**Density of states near the Fermi level and maximum atomic spin moment of point defects in crystals that contain cobalt from calculation**

Using VASP 6.6.1 with LDA, the density of states near the Fermi level and maximum atomic spin moment were calculated for 8 point defects in crystals that contain cobalt, and the table below presents them side by side. It should be kept in mind that the geometries come from a prior relaxation with r2SCAN.

```
crystal,crystal structure,defect,DOS within 0.4 eV of the Fermi level (states/eV per atom),max. spin moment of an atom (μB)
BeCo,CsCl type,"As-doped, cell of 32 atoms",0.973,0.2
CaCo2P2,I4/mmm,"Ca vacancy, cell of 24 atoms",0.710,0.5
Co,fcc,"far pair of Pb dopants, cell of 27 atoms",1.247,1.6
FeCo2Si,Heusler,"Ge-doped, cell of 32 atoms",1.265,2.6
Fe3Co5Pd2,P3m1,16.7% Al,1.351,2.6
AlFeCo2,Heusler,"Ir-doped, cell of 32 atoms",0.710,2.7
MnGaCo2,Heusler,"Ni-doped, cell of 32 atoms",0.734,2.7
GaFeCo2,Heusler,"Ir-doped, cell of 32 atoms",0.761,2.7
```

A mean maximum atomic spin moment of 2.7 μB is found for the 4 crystals that contain iron, against 1.2 μB for all the rest. No clear trend emerges when the density of states near the Fermi level is set against the maximum atomic spin moment for the crystals listed here.